**How crystals that contain indium compare in bulk modulus and longitudinal speed of sound**

For 12 crystals that contain indium, we calculated the bulk modulus and longitudinal speed of sound with MACE-MPA-0, using MACE, and gathered the results in the table. The mean atomic mass is simply worked out from the formula, not calculated like the other properties.

\begin{tabular}{lrrrr}
\hline
crystal & structure & bulk modulus (GPa) & mean atomic mass (u) & longitudinal speed of sound (km/s) \\
\hline
ScInB2O6 & R-3 & 149.7 & 28 & 7.523 \\
Ga2In5N7 & R3m & 120.5 & 58 & 5.436 \\
In3AsPN & Pm & 72.0 & 77 & 4.415 \\
Al2InSb2As & Cm & 50.0 & 81 & 4.175 \\
InCu3S3 & R-3 & 54.9 & 57 & 4.058 \\
NaSrIn3P4 & P-43m & 46.9 & 64 & 4.017 \\
AlGa2InSb4 & Cm & 47.4 & 96 & 3.921 \\
AlGaInSb3 & Cm & 46.5 & 96 & 3.898 \\
In2Ni3Au2 & Cm & 90.5 & 114 & 3.295 \\
TaInSeS & Pmc2\_1 & 47.5 & 102 & 3.205 \\
In2SeS & P4/mmm & 27.9 & 85 & 2.930 \\
Cs4VInP4 & I222 & 22.5 & 82 & 2.848 \\
\hline
\end{tabular}

No crystal in the table exceeds the longitudinal speed of sound of ScInB2O6, at 7.523 km/s, and none falls below that of Cs4VInP4, at 2.848 km/s. A higher longitudinal speed of sound mostly comes with a higher bulk modulus. Compare Al2InSb2As with In2Ni3Au2. Al2InSb2As has a higher longitudinal speed of sound, 4.175 km/s against 3.295 km/s, and still its bulk modulus, at 50.0 GPa, is lower than that of In2Ni3Au2, at 90.5 GPa.